The table summarizes PBE results from SIESTA 5.4.2 for the formation energy and minimum direct gap of 18 crystals that contain gallium. Unlike the other columns, the mean atomic mass comes from the formula alone rather than from the calculations.

| crystal | structure | formation energy (eV/atom) | mean atomic mass (u) | minimum direct gap (eV) |
|---|---|---|---|---|
| YGaO3 | R-3c | -2.681 | 41 | 3.64 |
| LuGaO3 | Imm2 | -2.600 | 59 | 2.93 |
| Sc2GaInO6 | P-3m1 | -2.595 | 37 | 1.92 |
| LaGa2BO6 | R32 | -2.012 | 39 | 1.39 |
| MgZnGa4O8 | F-43m | -1.966 | 35 | 2.77 |
| Sc5GaN6 | P-6m2 | -1.727 | 32 | 1.41 |
| Sc4GaB2N7 | Cm | -1.279 | 26 | 1.08 |
| ScAl2GaS6 | R3 | -1.240 | 36 | 1.88 |
| Sc2GaInS6 | P-3m1 | -1.186 | 47 | 0.41 |
| LiGaSeS | I2_12_12_1 | -1.054 | 47 | 2.40 |
| ScGa2N3 | Cm | -0.970 | 38 | 2.01 |
| BaGa2As2 | P2_1/c | -0.726 | 85 | 1.37 |
| GaInS2 | I222 | -0.572 | 62 | 0.26 |
| Ga3InN4 | P-43m | -0.400 | 48 | 0.83 |
| Al3GaIn2As6 | P3m1 | -0.368 | 69 | 0.29 |
| Ga5In3P8 | P3m1 | -0.309 | 59 | 0.67 |
| Ga3In5N8 | P-4 | -0.224 | 56 | 0.21 |
| Al6GaSb7 | I-4m2 | -0.191 | 77 | 0.98 |

The minimum direct gap and the formation energy tend to run counter to each other, with a larger minimum direct gap generally accompanied by a lower formation energy. LiGaSeS does not fit this tendency: its minimum direct gap is larger than that of LaGa2BO6 (2.40 eV against 1.39 eV), yet its formation energy is higher (-1.054 eV/atom against -2.012 eV/atom). Whether each of these crystals can be made is not something calculations like these reveal. Some of them exist only on paper.